## Estimated Vickers hardness, Poisson's ratio and maximum zone-centre phonon frequency without LO shift of crystals that contain antimony

The following table holds calculated values. It gives the estimated Vickers hardness, Poisson's ratio and maximum zone-centre phonon frequency without LO shift for 17 crystals that contain antimony. The calculations used PBEsol in the unnamed code.

```
crystal      structure  estimated Vickers hardness (GPa)  Poisson's ratio  max. phonon at Γ, no LO shift (cm⁻¹)
In4SbAs2P         P3m1                              3.60             0.31                                303.42
AlIn2SbAs2          Cm                              4.11             0.29                                336.87
Al2In2SbAs3         Pm                              4.55             0.28                                349.24
Al6SbAs4P         P3m1                              5.54             0.28                                425.89
Al3SbAsP          Imm2                              5.53             0.27                                400.27
Ga2InSb3          C222                              3.87             0.27                                208.32
Al6Sb3As2P        P3m1                              5.08             0.27                                420.57
Al4SbAs2P          R3m                              5.63             0.27                                430.97
GaAlSb2         Pmn2_1                              4.48             0.26                                312.50
Al3Ga3SbAs5       P3m1                              5.65             0.26                                369.54
Al2Ga2SbP3        Amm2                              6.34             0.26                                412.95
Al2Ga4Sb3P3       P3m1                              5.41             0.26                                423.25
GaAlSb2            R3m                              4.54             0.26                                315.93
AlGa3Sb3P         Pmm2                              5.08             0.26                                369.03
AlGa4Sb5         I-4m2                              4.67             0.25                                328.74
Ga4Sb3As         P-43m                              4.93             0.25                                229.35
B5SbAs3P           R3m                             18.16             0.16                                760.77
```

B5SbAs3P has the highest maximum zone-centre phonon frequency without LO shift in the table, at 760.77 cm⁻¹. Ga2InSb3 has the lowest, at 208.32 cm⁻¹. Where the estimated Vickers hardness is higher, the maximum zone-centre phonon frequency without LO shift is usually higher too. Ga4Sb3As and AlIn2SbAs2 form an exception. Ga4Sb3As has the higher estimated Vickers hardness of the two, with 4.93 GPa against 4.11 GPa. Its maximum zone-centre phonon frequency without LO shift, however, is lower, with 229.35 cm⁻¹ against 336.87 cm⁻¹.